**Crystals of two elements: calculated density and volume per atom**

For 16 crystals of two elements, the density and volume per atom were calculated with MACE-MPA-0 using MACE 0.3.16 and are given below. The column with the mean atomic mass follows from the formula alone.

| crystal | structure | mean atomic mass (u) | density (g/cm³) | volume per atom (Å³) |
|---|---|---|---|---|
| MgH2 | rutile | 8.8 | 1.437 | 10.137 |
| Si7Pb | Pm | 50.5 | 3.725 | 22.501 |
| Al3Cu | P4/mmm | 36.1 | 3.983 | 15.059 |
| PbCl2 | fluorite | 92.7 | 5.248 | 29.329 |
| CrAs | NiAs type | 63.5 | 6.389 | 16.492 |
| TiIn | P4/mmm | 81.3 | 7.082 | 19.072 |
| AlNi3 | P-6m2 | 50.8 | 7.222 | 11.673 |
| Fe3C2 | Pnma | 38.3 | 7.925 | 8.028 |
| FeNi | CsCl type | 57.3 | 8.095 | 11.747 |
| La3Hg | I4/mmm | 154.3 | 8.180 | 31.328 |
| NiCu | CsCl type | 61.1 | 8.846 | 11.473 |
| CoMo | Pmma | 77.4 | 9.977 | 12.889 |
| Au2O3 | Fdd2 | 88.4 | 10.377 | 14.144 |
| In2Ir | Fddd | 140.6 | 11.387 | 20.506 |
| LuHf | WC type | 176.7 | 11.645 | 25.201 |
| AgIr | P4/mmm | 150.0 | 15.619 | 15.952 |

In general, the volume per atom is larger where the mean atomic mass is higher. Au2O3 does not follow this tendency: its mean atomic mass is higher than that of Si7Pb (88.4 u compared with 50.5 u), yet its volume per atom is smaller (14.144 Å³ compared with 22.501 Å³). Crystals that contain nickel, 3 in this table, reach a mean volume per atom of 11.631 Å³. The remaining crystals have a mean of 18.511 Å³. La3Hg shows the largest volume per atom in the table, 31.328 Å³, while Fe3C2 shows the smallest, 8.028 Å³. Si7Pb and AlNi3 have almost the same mean atomic mass (50.5 u and 50.8 u) but clearly different volume per atom (22.501 Å³ and 11.673 Å³).